# Table of defect formation energy and maximum gap near the Fermi level for point defects in crystals that contain aluminium

The table below lists defect formation energy and maximum gap near the Fermi level for 13 point defects in crystals that contain aluminium, calculated with PBEsol in GPAW.

```
crystal      crystal structure                                                       defect  defect formation energy (eV)  max. gap near the Fermi level (eV)
AlN                   P6_3/mmc                            Al interstitial, cell of 49 atoms                         13.64                                 2.0
Al3InO6                     R3                                 In vacancy, cell of 39 atoms                          7.95                                 3.6
Al2O3                      R-3                                  O vacancy, cell of 39 atoms                          6.73                                 3.8
Al4SnO8                   C2/m                   O vacancy (next to 4 Al), cell of 38 atoms                          6.55                                 2.0
Al2InP3                   Imm2                                 Al vacancy, cell of 29 atoms                          5.09                                 1.3
AlGaAg2Se4                 I-4                                 Al vacancy, cell of 31 atoms                          3.93                                 0.8
AlGaInAs3                 Imm2         As vacancy (next to 2 Al and 2 Ga), cell of 29 atoms                          3.60                                 0.7
AlCuSe2                  I-42d                            Cu interstitial, cell of 33 atoms                          2.25                                 0.7
Al10Sb5As4P                 P1                            Al interstitial, cell of 41 atoms                          2.14                                 0.5
AlGa4As5                    Cm            As-on-Ga antisite (site 4 of 4), cell of 30 atoms                          2.02                                 0.4
Al3SbAs2                  Imm2  As-on-Al antisite (next to 2 As and 2 Sb), cell of 30 atoms                          1.76                                 0.3
AlInCu2O4                P-3m1                                 Cu vacancy, cell of 31 atoms                          1.20                                 1.2
GaAl3As4                  Amm2                             F interstitial, cell of 33 atoms                         -2.34                                 1.1
```

Of all entries, the Al interstitial in AlN shows the highest defect formation energy (13.64 eV) and the F interstitial in GaAl3As4 the lowest (-2.34 eV). On the whole, the defect formation energy rises with the maximum gap near the Fermi level: where the maximum gap near the Fermi level is larger, the defect formation energy is mostly higher too. Compare the F interstitial in GaAl3As4 and the Al interstitial in Al10Sb5As4P: maximum gap near the Fermi level 1.1 eV and 0.5 eV, defect formation energy -2.34 eV and 2.14 eV. Here the crystal with the larger maximum gap near the Fermi level has the lower defect formation energy, against the trend. Averaged over the 5 crystals that contain arsenic, the defect formation energy is 1.44 eV. For the rest it is 5.92 eV.

Here the defects carry no charge, and the energies assume that atoms are exchanged with the pure elements.